### Calculated mean nearest-neighbour distance and ionisation energy for films with (0001) faces

Below you will find mean nearest-neighbour distance and ionisation energy of 6 films with (0001) faces. The numbers come from PBE calculations run in GPAW 26.7.0.

| crystal | crystal structure | film | mean nearest-neighbour distance (Å) | ionisation energy (eV) |
|---|---|---|---|---|
| LuF3(0001) | P-3c1 | 6.8 Å | 2.2691 | 8.806 |
| SiO2(0001) | – | 7 Å, O at the surface | 1.6015 | 8.428 |
| GeO2(0001) | P3_221 | 9.6 Å | 1.7705 | 8.262 |
| NaMo3Se3(0001) | P6_3/m | 4.5 Å | 2.6442 | 4.273 |
| Na3P(0001) | P6_3/mmc | 4.4 Å | 2.8942 | 2.598 |
| K3P(0001) | P6_3/mmc | 10.1 Å | 3.3601 | 2.096 |

For mean nearest-neighbour distance, the range runs from 1.6015 Å for SiO2(0001) up to 3.3601 Å for K3P(0001). Sorting by mean nearest-neighbour distance mostly sorts by ionisation energy in reverse: crystals with a larger mean nearest-neighbour distance generally show a lower ionisation energy. LuF3(0001) and SiO2(0001) are a case where it does not hold. LuF3(0001) has 2.2691 Å for mean nearest-neighbour distance and SiO2(0001) has 1.6015 Å, yet the ionisation energy of LuF3(0001) is higher, at 8.806 eV against 8.428 eV.